We calculated the mean nearest-neighbour distance and density of 12 crystals of space group I4/mmm with PBEsol, using the unnamed plane-wave code, and the results are listed below. Unlike the other columns, the mean atomic mass is taken from the formula and not from the calculations.

```
crystal   mean nearest-neighbour distance (Å)  mean atomic mass (u)  density (g/cm³)
PdPt3                                   2.758                172.91             19.3
LaAl4                                   2.734                 49.37              3.9
Pd                                      2.681                106.42             12.0
TiRu3                                   2.675                 87.77             10.5
SrAg2Si2                                2.629                 71.91              6.1
La2BiO2                                 2.614                103.76              7.5
TaAl5Pt2                                2.600                 88.25              9.6
AlCu7                                   2.520                 58.98              8.4
Al3Fe2                                  2.427                 38.53              5.3
CaCo2P2                                 2.358                 43.98              5.4
Na2PdH2                                 1.958                 30.88              3.7
Nb2O5                                   1.905                 37.97              3.4
```

Among these crystals, PdPt3 has the largest mean nearest-neighbour distance (2.758 Å) and Nb2O5 the smallest (1.905 Å). On the whole, a larger mean nearest-neighbour distance goes with a higher mean atomic mass in this table. Expect some exceptions. Compare LaAl4 with La2BiO2: LaAl4 has a larger mean nearest-neighbour distance (2.734 Å versus 2.614 Å), and still its mean atomic mass of 49.37 u is lower than the 103.76 u of La2BiO2. SrAg2Si2 is also an exception when compared with TaAl5Pt2. Its mean nearest-neighbour distance is larger, 2.629 Å compared with 2.600 Å, while its mean atomic mass is lower, 71.91 u compared with 88.25 u. The mean nearest-neighbour distance of PdPt3 (2.758 Å) is very close to that of LaAl4 (2.734 Å). Their mean atomic mass, 172.91 u and 49.37 u, is clearly different.